Calculated outward shift of the neighbours and maximum shift of a host atom are tabulated for 8 boron vacancies. Calculations were done with SevenNet-0 in SevenNet.

| crystal | crystal structure | defect | mean outward shift of neighbours (Å) | max. shift of a host atom (Å) |
|---|---|---|---|---|
| AlBN2 | P-4m2 | B vacancy, cell of 63 atoms | 0.483 | 0.488 |
| BN | wurtzite | B vacancy, cell of 35 atoms | 0.151 | 0.168 |
| ReB2 | P6_3/mmc | B vacancy, cell of 53 atoms | 0.005 | 0.050 |
| InBO3 | R-3c | B vacancy, cell of 39 atoms | -0.061 | 0.061 |
| CrMoB8 | C2/m | B vacancy (site 2 of 4), cell of 29 atoms | 0.040 | 0.176 |
| GaInB2N4 | I-4 | B vacancy (site 2 of 2), cell of 31 atoms | 0.270 | 0.304 |
| WMoB4 | R3m | B vacancy (site 3 of 4), cell of 23 atoms | -0.029 | 0.032 |
| TaB | Cmcm | B vacancy, cell of 27 atoms | 0.095 | 0.097 |

A larger outward shift of the neighbours mostly goes with a larger maximum shift of a host atom here. The trend is not followed by the B vacancy in BN and the B vacancy in CrMoB8. The outward shift of the neighbours of the B vacancy in BN is larger (0.151 Å, against 0.040 Å for the B vacancy in CrMoB8), while the maximum shift of a host atom of the B vacancy in BN, at 0.168 Å, is smaller than the 0.176 Å of the B vacancy in CrMoB8.